Using SIESTA, the density of states near the Fermi level and work function of 11 films that contain hafnium were calculated with PBEsol. The results are tabulated below. All structures had previously been relaxed using PBE.

| crystal | crystal structure | film | DOS within 0.2 eV of the Fermi level (states/eV per atom) | work function (eV) |
|---|---|---|---|---|
| HfTiSi4(010) | Amm2 | 3.6 Å | 0.9 | 4.453 |
| HfTiCN(110) | P4/mmm | 6.7 Å | 0.3 | 3.022 |
| Hf4CdPd(100) | C2/m | 5.9 Å | 2.1 | 3.308 |
| LiHfGa(11-20) | P-6m2 | 8.8 Å | 1.1 | 3.710 |
| Hf5C2N3(100) | R-3m | 5.6 Å | 0.5 | 4.632 |
| HfTiN2(100) | P4/nmm | 9.4 Å | 0.4 | 3.050 |
| HfSi2(110) | – | 11 Å, Hf at the surface | 0.4 | 3.026 |
| HfTi4N5(001) | I4/m | 8.7 Å | 0.4 | 2.649 |
| ZrHfNbN3(010) | Imm2 | 6.8 Å | 0.3 | 2.382 |
| HfNiSi2(100) | Pmn2_1 | 5.8 Å | 0.6 | 4.195 |
| ZrHf2CN2(10-10) | P-3m1 | 5.6 Å | 0.5 | 3.474 |

The 6 crystals that contain nitrogen have a mean density of states near the Fermi level of 0.4 states/eV per atom, against 1.0 states/eV per atom for the remaining crystals. In general, the density of states near the Fermi level is higher where the work function is larger. Not all crystals follow this pattern. For Hf5C2N3(100), the work function is 4.632 eV and thus larger than the 3.308 eV of Hf4CdPd(100), while the density of states near the Fermi level of Hf5C2N3(100) (0.5 states/eV per atom) is lower than that of Hf4CdPd(100) (2.1 states/eV per atom).